Values of volume per atom, density and formation energy for 8 crystals that contain chlorine are given below. They were computed with SevenNet 0.13.0 using SevenNet-l3i5+D3(BJ).

| crystal | volume per atom (Å³) | density (g/cm³) | formation energy (eV/atom) |
|---|---|---|---|
| Ag5Cl4F (I4/mmm) | 21.4 | 5.43 | -0.543 |
| Cs2SnI4Cl2 (I4/mmm) | 39.8 | 4.47 | -1.367 |
| ZrHfBr4Cl4 (P2) | 29.9 | 4.06 | -1.775 |
| Rb2KAsCl5F (I4mm) | 29.1 | 2.75 | -1.776 |
| Cs3ZnCl5 (I4/mcm) | 34.1 | 3.47 | -1.906 |
| Cs2NaLaBr4Cl2 (I4/mmm) | 36.6 | 3.72 | -2.162 |
| Cs2NaLaBr2Cl4 (I4/mmm) | 34.8 | 3.48 | -2.234 |
| SrCl2 (fluorite) | 28.1 | 3.12 | -2.670 |

Density and formation energy tend to rise together across the table. Cs2NaLaBr2Cl4 and Rb2KAsCl5F do not follow this tendency. The density of Cs2NaLaBr2Cl4 is higher (3.48 g/cm³ vs. 2.75 g/cm³), yet its formation energy is lower than that of Rb2KAsCl5F (-2.234 eV/atom vs. -1.776 eV/atom). Formation energy ranges from -2.670 eV/atom for SrCl2 to -0.543 eV/atom for Ag5Cl4F.